Calculated substitution energy and distance to the site's neighbours of point defects in crystals that contain silicon

Using UPET at the PET-OMat-S level, the substitution energy and distance to the site's neighbours were worked out for 13 point defects in crystals that contain silicon, as the table shows.

| crystal | crystal structure | defect | substitution energy (eV) | mean distance to neighbours (Å) |
|---|---|---|---|---|
| SiSeS | – | I-doped, sheet, cell of 36 atoms | 0.415 | 2.909 |
| TaW3Si8 | Cmmm | Sn-doped, cell of 36 atoms | 2.041 | 2.733 |
| ZnCdSi2As4 | I-4 | Hg-doped, cell of 64 atoms | 0.812 | 2.663 |
| SiGe | P-3m1 | Pb-doped, cell of 32 atoms | 1.289 | 2.602 |
| MnCo2Si | Heusler | Ga-doped, cell of 32 atoms | 0.646 | 2.488 |
| Fe3Si | Fm-3m | Al-doped, cell of 32 atoms | 0.492 | 2.466 |
| NiSi2 | fluorite | Ga-doped, cell of 24 atoms | -0.196 | 2.408 |
| Si5SnC6 | Pm | Al-doped, cell of 24 atoms | 1.165 | 2.013 |
| SiGeO4 | Cmmm | Sb-doped, cell of 24 atoms | 2.927 | 1.998 |
| Mg2SiSnN4 | I-4 | Ga-doped, +3% biaxial strain in the (001) plane, cell of 32 atoms | 3.429 | 1.965 |
| Mg2SiGeN4 | P2_1 | Ga-doped, cell of 32 atoms | 3.412 | 1.942 |
| YScSi2O7 | C2 | Ga-doped, cell of 33 atoms | 4.819 | 1.841 |
| SiO2 | P6_322 | Ge-doped, cell of 36 atoms | 3.755 | 1.742 |

The largest distance to the site's neighbours belonged to I-doped SiSeS (2.909 Å), the smallest to Ge-doped SiO2 (1.742 Å). Crystals with a higher substitution energy mostly had a smaller distance to the site's neighbours. A counterexample came from Sn-doped TaW3Si8 and Ga-doped NiSi2: with 2.041 eV the substitution energy of Sn-doped TaW3Si8 was higher than the -0.196 eV of Ga-doped NiSi2, but its distance to the site's neighbours of 2.733 Å was larger than 2.408 Å. The mean distance to the site's neighbours was 1.860 Å for the 3 crystals that contain oxygen and 2.419 Å for the remainder.

The defects were neutral, and their energies referred to atoms exchanged with the pure elements.